**Band gaps for crystals that contain silicon**

I computed band gaps for 11 crystals that contain silicon with G0W0@PBE, using VASP. The results are in the table. Structural relaxation was done separately, with PBE. Unlike the other columns, the mean atomic mass needs no calculation. The formula gives it.

```
crystal         structure  mean atomic mass (u)  band gap (eV)
TiSiN2O                Cc                 23.99           4.23
HfSiC2             P6_3mc                 57.65           1.44
TiSiO4              F-43m                 23.32           6.93
Hf2PdPtSiGe          Pmm2                126.53           1.02
TiPtSi       half-Heusler                 90.34           1.28
CaSc2Si2             P4mm                 37.23           0.72
Si3Ge2C5             P3m1                 28.96           2.60
Ti2Si3C5             P3m1                 24.00           1.46
Si5GeC6              P3m1                 23.76           2.53
Si5GeC6              P31m                 23.76           3.17
Si3Sn                 R3m                 50.74           0.65
```

The band gap is largest for TiSiO4, with 6.93 eV, and smallest for Si3Sn, with 0.65 eV. A higher mean atomic mass tends to go with a smaller band gap, though not in every case.

Compare HfSiC2 and CaSc2Si2. The mean atomic mass of HfSiC2 is higher (57.65 u against 37.23 u), but its band gap, 1.44 eV, is larger than that of CaSc2Si2, 0.72 eV. A further case is Hf2PdPtSiGe and Si3Sn. Hf2PdPtSiGe has a higher mean atomic mass than Si3Sn (126.53 u vs. 50.74 u), while its band gap is larger (1.02 eV vs. 0.65 eV). Averaged over the 4 crystals that contain titanium, the band gap is 3.48 eV. For the others it is 1.73 eV.